**Table of mean nearest-neighbour distance and band gap for crystals that contain scandium**

For 11 crystals that contain scandium, the mean nearest-neighbour distance and band gap were calculated with PBEsol, using VASP 6.6.1, and are collected in the following table.

\begin{tabular}{lrr}
\hline
crystal & mean nearest-neighbour distance (Å) & band gap (eV) \\
\hline
Sc5Al2As7 (C2/m) & 2.6433 & 0.0 \\
La3ScIn4 (I4mm) & 3.1659 & 0.0 \\
Sr2ScBiO6 (P4/mmm) & 2.1908 & 0.0 \\
Sc2SeS (P4/mmm) & 2.6408 & 0.0 \\
KSc2AgTe4 (P2/m) & 2.9481 & 0.4 \\
ScTi2AgO6 (I-42m) & 2.0262 & 1.5 \\
ScIn2N3 (Cmc2\_1) & 2.1123 & 1.5 \\
Sc3BiO6 (R-3) & 2.0864 & 3.0 \\
ScAl4GaIn2O12 (P1) & 1.8312 & 3.1 \\
ScIn3Si4O14 (C2) & 1.7220 & 3.2 \\
YSc3O6 (R3) & 2.0955 & 4.2 \\
\hline
\end{tabular}

Of all crystals listed, La3ScIn4 has the largest mean nearest-neighbour distance, at 3.1659 Å, and ScIn3Si4O14 the smallest, at 1.7220 Å. The mean nearest-neighbour distance and the band gap broadly run in opposite directions: the crystals with a larger mean nearest-neighbour distance mostly have a smaller band gap.

Against this tendency, KSc2AgTe4 has a larger mean nearest-neighbour distance than Sr2ScBiO6 (2.9481 Å against 2.1908 Å) and still a larger band gap (0.4 eV against 0.0 eV). Similar values of mean nearest-neighbour distance, 2.1123 Å for ScIn2N3 and 2.0955 Å for YSc3O6, go here with clearly different band gaps: 1.5 eV and 4.2 eV.